## Crystals of space group Pm: band gaps

This table holds calculated band gaps for 9 crystals of space group Pm. The method is PBE0@PBE, and the program is GPAW. Structure relaxation was done separately, with PBE+D3(BJ). The column with the mean atomic mass needs no calculation. The formula fixes it.

| crystal | band gap (eV) | mean atomic mass (u) |
|---|---|---|
| Mo4Se3S5 | 1.81 | 65 |
| Sb8Se3S9 | 2.14 | 75 |
| In4Se3S | 1.69 | 91 |
| Ga4Se3S | 2.42 | 68 |
| GeSn3Se3S5 | 1.77 | 69 |
| Al4Se3S | 2.53 | 47 |
| Bi4Te5Se | 1.18 | 155 |
| Bi3SbTe3Se3 | 1.26 | 137 |
| Bi2Sb2TeSe4S | 1.06 | 114 |

The band gap ranges from 1.06 eV for Bi2Sb2TeSe4S up to 2.53 eV for Al4Se3S. Crystals with a higher mean atomic mass mostly have a smaller band gap. Sb8Se3S9 and Mo4Se3S5 go against this. Sb8Se3S9 has the higher mean atomic mass, 75 u to 65 u, while its band gap of 2.14 eV is larger than the 1.81 eV of Mo4Se3S5. If we group by whether the crystals contain tellurium, the 3 that do average 1.17 eV in band gap, and the others 2.06 eV. Ga4Se3S and GeSn3Se3S5 have nearly the same mean atomic mass, 68 u and 69 u, but clearly different band gaps: 2.42 eV against 1.77 eV.